Each row is one of 12 films that contain antimony, and the columns give its minimum direct gap and electron affinity as calculated with HSEsol using VASP. The crystal structures were relaxed beforehand with another method, PBEsol.

```
crystal,crystal structure,film,minimum direct gap (eV),electron affinity (eV)
BiSb(11-20),R3m,13.3 Å,0.532,4.296
GaAlSb2(11-20),R3m,6.5 Å,0.607,4.838
Ga2BiSb(110),–,"9 Å, Sb at the surface",0.687,4.080
In3Sb2P(010),Imm2,20.1 Å,0.796,4.192
Ga4InSbAs4(11-20),R3m,6.2 Å,0.928,4.608
Mg4Sb2O(001),I4/mmm,14.4 Å,1.040,4.252
Sr2Zn2SbAsF2(100),–,"8 Å, Sb at the surface",1.219,2.548
AlBSbAs(11-20),R3m,7.7 Å,1.466,4.223
BiSbTeO2(101),–,"8 Å, Sb at the surface",1.611,3.770
AlGa2SbAs2(010),Imm2,4.1 Å,1.785,3.656
Al2SbP(11-20),P3m1,8.2 Å,1.837,3.727
AlSb(110),zinc blende,4.4 Å,2.219,3.623
```

There is a clear tendency in the table. Crystals whose minimum direct gap is larger usually have an electron affinity that is smaller. An exception is Mg4Sb2O(001): its minimum direct gap is larger than that of Ga2BiSb(110) (1.040 eV against 0.687 eV), yet its electron affinity is larger (4.252 eV against 4.080 eV). Al2SbP(11-20) is another exception: its minimum direct gap is larger than that of Sr2Zn2SbAsF2(100) (1.837 eV against 1.219 eV), yet its electron affinity is larger (3.727 eV against 2.548 eV). Start with the extremes: the electron affinity is largest for GaAlSb2(11-20), at 4.838 eV, and smallest for Sr2Zn2SbAsF2(100), at 2.548 eV.